### Calculated density, effective hole mass and mean nearest-neighbour distance, crystals of 5 elements

I computed density, effective hole mass and mean nearest-neighbour distance for 10 crystals of 5 elements with LDA, using CP2K. The results are in the table.

| crystal | structure | density (g/cm³) | hole mass (mₑ) | mean nearest-neighbour distance (Å) |
|---|---|---|---|---|
| AlGa3InAs3P2 | Cm | 4.8 | 0.14 | 2.3925 |
| Al2In2SbAsP2 | Pm | 4.5 | 0.15 | 2.4595 |
| Al2Ga2GeSb2Te | C2 | 4.9 | 0.20 | 2.5085 |
| Mg2ZnCd3Se2S4 | P3m1 | 4.3 | 0.34 | 2.4589 |
| MgZn2CdSeS3 | Cm | 4.2 | 0.35 | 2.3623 |
| Mg3ZnSi2Ge2N8 | P1 | 4.3 | 1.41 | 1.8363 |
| ScAlSnPbO6 | R3 | 7.1 | 1.73 | 2.0056 |
| CaMgAlAgS4 | I-4 | 3.0 | 1.76 | 2.3571 |
| MgZnGeSnO6 | R3 | 6.1 | 2.14 | 1.9300 |
| ScInSiSnO7 | P1 | 5.0 | 3.18 | 1.8062 |

The effective hole mass and the mean nearest-neighbour distance tend to move in opposite directions here. Compare Al2Ga2GeSb2Te and AlGa3InAs3P2. The effective hole mass of Al2Ga2GeSb2Te is larger (0.20 mₑ against 0.14 mₑ), but its mean nearest-neighbour distance, 2.5085 Å, is larger than that of AlGa3InAs3P2, 2.3925 Å. The tendency fails likewise for CaMgAlAgS4 and Mg3ZnSi2Ge2N8. Of the two, CaMgAlAgS4 has the larger effective hole mass (1.76 mₑ versus 1.41 mₑ), but its mean nearest-neighbour distance is larger, at 2.3571 Å versus 1.8363 Å. The effective hole mass ranges from 0.14 mₑ for AlGa3InAs3P2 to 3.18 mₑ for ScInSiSnO7. Crystals that contain tin (3 of them) show a mean effective hole mass of 2.35 mₑ. The others show 0.62 mₑ.